**The density, minimum optical phonon frequency, shear modulus and elastic constant C11 of crystals that contain gold**

In the table below are the density, minimum optical phonon frequency, shear modulus and elastic constant C11 of 17 crystals that contain gold. These values were not taken from elsewhere but calculated by us with PET-OMAD-S in UPET.

```
crystal              density (g/cm³)  min. optical phonon at Γ (cm⁻¹)  shear modulus (GPa)  C11 (GPa)
Cu3Au (Cu3Au type)              12.6                              116                   48        191
TiAu (P4/nmm)                   12.4                              106                   69        196
HfAu2 (I4/mmm)                  17.7                              104                   36        178
LiAu3 (Cu3Au type)              15.7                               91                   42        162
Hf2Au (I4/mmm)                  15.5                               84                   42        180
CuAuSb2 (P-3m1)                 10.0                               74                   24        121
ScInAu2 (Heusler)               12.3                               73                   30        126
CdAu3 (Cu3Au type)              16.7                               71                   19        152
La2Al6AgAu (P4mm)                6.1                               60                   39        117
AuPdSn (I4/mmm)                 12.7                               54                   30        140
GaAuO2 (P6_3/mmc)               10.4                               52                   61        245
Cu2AgAuSn2 (I4mm)               10.5                               50                   20        127
CaHfAu2Sn4 (P4/mmm)             10.4                               46                   26        100
KAu3IN (P3m1)                    7.8                               35                    8         53
Li4Au2SnPb (R3m)                 9.0                               35                   19        101
CsAu3IN (P3m1)                   7.5                               28                    6         42
Cu2AuI3 (P3m1)                   6.9                               15                   12         59
```

As the shear modulus becomes higher, the elastic constant C11 generally becomes higher as well, though a few crystals may depart from this pattern. This tendency does not hold everywhere. La2Al6AgAu has a higher shear modulus than CdAu3 (39 GPa against 19 GPa), yet its elastic constant C11 of 117 GPa is lower than the 152 GPa of CdAu3. The highest shear modulus in the table belongs to TiAu (69 GPa), and the lowest to CsAu3IN (6 GPa).

Whether each of these crystals can be prepared is not something the calculations can answer, and a number of them exist only on paper.